## Calculated minimum direct gap and electron affinity for films with (001) faces that contain oxygen

For 12 films with (001) faces that contain oxygen, the minimum direct gap and electron affinity were calculated with PBEsol, using CP2K, and are collected in the following table. The crystal structures had been relaxed with r2SCAN before these calculations were made.

| crystal | crystal structure | film | minimum direct gap (eV) | electron affinity (eV) |
|---|---|---|---|---|
| SrZrO3(001) | Pnma | 5.8 Å | 3.4 | 1.958 |
| Hf2N2O(001) | C2/c | 7.2 Å | 3.1 | 4.063 |
| ZnSi2SnO6(001) | C2/c | 7.7 Å | 2.9 | 3.360 |
| SiGeO4(001) | P-42_1m | 11.2 Å | 1.0 | 5.493 |
| BaTeO3(001) | P2_1/m | 6.8 Å | 3.8 | 1.410 |
| BaO2(001) | I4/mmm | 6.8 Å | 2.3 | 2.073 |
| BiPO4(001) | Cmcm | 7.2 Å | 4.2 | 2.960 |
| CaMoO4(001) | I4_1/a | 8.5 Å | 3.3 | 4.272 |
| HfO2(001) | P4_2/mnm | 6.4 Å | 4.3 | 2.202 |
| AuO(001) | C2/c | 5.1 Å | 0.3 | 5.993 |
| MgHf2O5(001) | Cmcm | 15.5 Å | 3.9 | 1.710 |
| HfMoN2O2(001) | C2/m | 13.0 Å | 1.3 | 5.787 |

Where the minimum direct gap is larger, the electron affinity is mostly smaller. An exception is seen with BiPO4(001) and SrZrO3(001): BiPO4(001) has the larger minimum direct gap (4.2 eV against 3.4 eV), yet its electron affinity (2.960 eV) is larger than that of SrZrO3(001) (1.958 eV).